**Crystals of four elements compared by Debye temperature, longitudinal speed of sound and Young's modulus**

Here are 13 crystals of four elements, each with its Debye temperature, longitudinal speed of sound and Young's modulus as calculated by MACE-MPA-0. The calculations were run in MACE 0.3.16.

```
crystal,structure,elastic Debye temperature (K),longitudinal speed of sound (km/s),Young's modulus (GPa)
Sc2TaNbO8,Pnc2,592,7.38,243
LuScAl2O6,R3,596,7.30,232
AlCoNO,Pmc2_1,474,6.53,115
Ba2HfRuO6,Fm-3m,457,6.04,218
CoNi3SiGe3,Pm,411,5.49,172
Mn4FeCoGe2,P-4m2,445,5.38,199
K2TaBiO6,Amm2,414,5.08,148
In4AsPO10,P1,385,5.04,109
InBPN,Pmc2_1,316,5.01,70
Ru3OsGeSn3,P1,331,4.69,192
NaAg3Ge2S6,P1,192,3.72,29
AlInAg2Te4,I-4,160,3.18,34
Pb4TeSe2S,I4/mmm,172,3.01,53
```

The Young's modulus and the Debye temperature are broadly linked, in that crystals with a higher Young's modulus mostly show a higher Debye temperature. Compare Ru3OsGeSn3 and AlCoNO: the Young's modulus is higher for Ru3OsGeSn3 (192 GPa, against 115 GPa), while the Debye temperature is lower (331 K, against 474 K). The highest Young's modulus belongs to Sc2TaNbO8 (243 GPa), while NaAg3Ge2S6 has the lowest (29 GPa).